revPBE calculations in VASP 6.6.1 supplied the mean nearest-neighbour distance, density of states near the Fermi level and density of the 13 crystals of two elements in the following table. Unlike the other quantities, the mean atomic mass requires no calculation beyond the formula.

| crystal | structure | mean nearest-neighbour distance (Å) | mean atomic mass (u) | DOS within 0.2 eV of the Fermi level (states/eV per atom) | density (g/cm³) |
|---|---|---|---|---|---|
| TiMo | CsCl type | 2.7545 | 71.91 | 1.8 | 7.422 |
| FeNi | CsCl type | 2.4884 | 57.27 | 1.6 | 8.017 |
| AgIr | WC type | 2.7608 | 150.05 | 1.2 | 15.393 |
| Ni3Sn | Fm-3m | 2.5882 | 73.70 | 0.7 | 9.169 |
| Ni3Sb | Fm-3m | 2.5851 | 74.46 | 0.7 | 9.297 |
| Ti2Pd | I4/mmm | 2.7663 | 67.38 | 0.7 | 6.786 |
| TaMo | CsCl type | 2.8061 | 138.45 | 0.7 | 13.516 |
| Ni2Ge | P6_3/mmc | 2.4162 | 63.34 | 0.6 | 8.634 |
| Pd2Ge | P6_3/mmc | 2.6278 | 95.16 | 0.6 | 10.118 |
| Pt2Ge | P6_3/mmc | 2.6032 | 154.26 | 0.5 | 15.779 |
| CaPb2 | P6_3/mmc | 3.3741 | 151.49 | 0.4 | 7.372 |
| SiGe | NiAs type | 2.6602 | 50.36 | 0.4 | 4.463 |
| Pt2Si3 | P6_3/mmc | 2.4845 | 94.88 | 0.3 | 9.608 |

Of the crystals in the table, Pt2Ge has the highest density, at 15.779 g/cm³, and SiGe the lowest, at 4.463 g/cm³. The density and the mean atomic mass broadly go together: crystals whose density is higher mostly have a higher mean atomic mass. An exception is Ni3Sb: its density is higher than that of CaPb2 (9.297 g/cm³ against 7.372 g/cm³), yet its mean atomic mass is lower (74.46 u against 151.49 u). CaPb2 has heavier atoms than Ni3Sb, yet it is less dense. The reason is that each atom occupies more space, 34.125 Å³ as opposed to 13.299 Å³. TiMo and CaPb2 are close in density, at 7.422 g/cm³ and 7.372 g/cm³, yet distinctly apart in mean atomic mass, at 71.91 u and 151.49 u. Each step down the group gives a higher value of density: Ni2Ge 8.634 g/cm³, Pd2Ge 10.118 g/cm³, Pt2Ge 15.779 g/cm³.